The table below lists the volume per atom and density of 6 crystals of the Cu3Au type, all calculated with PBE in VASP 6.6.1.

| crystal | volume per atom (Å³) | density (g/cm³) |
|---|---|---|
| LiS3 | 16.03 | 2.7 |
| SiGe3 | 18.93 | 5.4 |
| KTi3 | 21.32 | 3.6 |
| PtSn3 | 23.32 | 9.8 |
| Bi3O | 25.35 | 10.5 |
| CsAs3 | 26.27 | 5.7 |

At one end of the range sits Bi3O, whose density is 10.5 g/cm³, and at the other end sits LiS3, with 2.7 g/cm³. The volume per atom and the density broadly rise together: a larger volume per atom usually comes with a higher density. KTi3 and SiGe3 run against this tendency. Although the volume per atom of KTi3 is larger, 21.32 Å³ as against 18.93 Å³, its density (3.6 g/cm³) is lower than that of SiGe3 (5.4 g/cm³). Since density is the mean atomic mass over the volume per atom, it can be computed directly, with a factor of 1.6605 converting u per Å³ into g/cm³. Volumes from PBE tend to be slightly larger than measured ones, which makes the densities slightly too low.